**Crystals that contain arsenic, calculated band gaps**

Below are the band gaps of 10 crystals that contain arsenic, as calculated using PBE+D3(BJ) in GPAW 26.7.0. All structures were first relaxed at the PBEsol level. The mean atomic mass is derived from the formula, not from the calculations.

\begin{tabular}{lrrr}
\hline
crystal & structure & band gap (eV) & mean atomic mass (u) \\
\hline
AlGa3SbAs3 & P3m1 & 0.00 & 73 \\
AlInSbAs & R3m & 0.00 & 85 \\
Cu4BiAs & P4mm & 0.00 & 90 \\
AlGa2InBiSbAs2 & Pm & 0.00 & 95 \\
In3AsP2 & P3m1 & 0.26 & 80 \\
Al6Sb3As2P & Cm & 0.46 & 59 \\
Mg3As2 & Pn-3m & 0.68 & 45 \\
CaGa2As2 & P2\_1/c & 0.96 & 66 \\
Al4InSb2As3 & Cm & 1.02 & 69 \\
Ga2AsP & Cm & 1.06 & 61 \\
\hline
\end{tabular}

Crystals whose band gap is larger mostly show a lower mean atomic mass. Al4InSb2As3 and Al6Sb3As2P are an exception: the band gap of Al4InSb2As3 is larger (1.02 eV against 0.46 eV), but its mean atomic mass of 69 u is higher than that of Al6Sb3As2P (59 u).